**Volume per atom and formation energy computed for a set of crystals that contain sulfur**

Below are calculated volume per atom and formation energy for 15 crystals that contain sulfur. The method throughout is PBEsol, and the code is VASP. We list the mean atomic mass for reference only, since it comes from the formula and not from the calculations.

\begin{tabular}{lrrrr}
\hline
crystal & structure & mean atomic mass (u) & volume per atom (Å³) & formation energy (eV/atom) \\
\hline
Cs4NaTa2AgS8 & F222 & 80 & 32.757 & -1.144 \\
Mg3HgTe3S & P3m1 & 86 & 30.753 & -0.749 \\
Cd4TeSeS2 & I-42m & 90 & 27.816 & -0.522 \\
Hg5SeS4 & Cm & 121 & 26.184 & -0.178 \\
ZnCd5Se3S3 & P3m1 & 80 & 25.486 & -0.599 \\
Mg3ZnSe2S2 & Cmm2 & 45 & 23.369 & -1.151 \\
CdSnSeS & P3m1 & 86 & 23.047 & -0.466 \\
Mg2ZnCdSeS3 & Cm & 50 & 23.011 & -1.011 \\
Zr4HfS10 & I4/m & 58 & 19.666 & -1.333 \\
LiGaS2 & Amm2 & 35 & 18.651 & -0.945 \\
Mg3SeS2 & I4/mmm & 36 & 18.324 & -1.401 \\
Na2Zn2CS & P4mm & 37 & 16.411 & -0.048 \\
TaNbW2S5O3 & Cm & 71 & 15.822 & -1.215 \\
LiCu4S4 & P-3m1 & 43 & 15.390 & -0.432 \\
ScBSF4 & F-43m & 23 & 11.315 & -2.297 \\
\hline
\end{tabular}

If you sort by volume per atom, you will see the mean atomic mass climb along with it for most of the crystals, though not for every one. For Cs4NaTa2AgS8 and Hg5SeS4 the rule breaks down. The volume per atom is 32.757 Å³ for Cs4NaTa2AgS8 and 26.184 Å³ for Hg5SeS4, while the mean atomic mass is 80 u for Cs4NaTa2AgS8 and 121 u for Hg5SeS4, so the mean atomic mass of Cs4NaTa2AgS8 is lower. Although Mg3ZnSe2S2 and CdSnSeS are close in volume per atom (23.369 Å³ and 23.047 Å³), they are well apart in mean atomic mass (45 u and 86 u). The volume per atom ranges from 11.315 Å³ for ScBSF4 up to 32.757 Å³ for Cs4NaTa2AgS8.